Using MACE-MPA-0 in MACE, maximum zone-centre phonon frequency without LO shift, longitudinal speed of sound, mean nearest-neighbour distance and Young's modulus were calculated for 9 crystals that contain selenium, and the table gives the results.

| crystal | structure | max. phonon at Γ, no LO shift (cm⁻¹) | longitudinal speed of sound (km/s) | mean nearest-neighbour distance (Å) | Young's modulus (GPa) |
|---|---|---|---|---|---|
| Mg3B2Se6 | Pnnm | 678.3 | 4.36 | 2.17 | 55.02 |
| Li2Al2SeS3 | C2 | 413.1 | 5.52 | 2.34 | 57.23 |
| InCuSeS | Pmm2 | 262.5 | 4.09 | 2.41 | 55.19 |
| MgTiSe3 | Cm | 278.7 | 3.47 | 2.54 | 44.24 |
| Sc2GaInSe6 | P-6m2 | 251.5 | 3.90 | 2.65 | 35.81 |
| MgZn2Se3 | P-3m1 | 263.2 | 4.58 | 2.69 | 90.39 |
| Ag4TeSe5 | I4/m | 141.5 | 3.20 | 2.75 | 46.62 |
| Cd3Hg2Te3Se2 | R3m | 172.8 | 2.92 | 2.78 | 34.55 |
| Pb6Se5S | C2/m | 165.2 | 3.08 | 3.06 | 56.56 |

The longitudinal speed of sound and the mean nearest-neighbour distance tend to move in opposite directions: a crystal whose longitudinal speed of sound is higher usually has a smaller mean nearest-neighbour distance. Compare MgZn2Se3 with InCuSeS: MgZn2Se3 has the higher longitudinal speed of sound, 4.58 km/s against 4.09 km/s, and still its mean nearest-neighbour distance (2.69 Å) is larger than that of InCuSeS (2.41 Å). Of the crystals in the table, Li2Al2SeS3 has the highest longitudinal speed of sound, 5.52 km/s, and Cd3Hg2Te3Se2 the lowest longitudinal speed of sound, 2.92 km/s.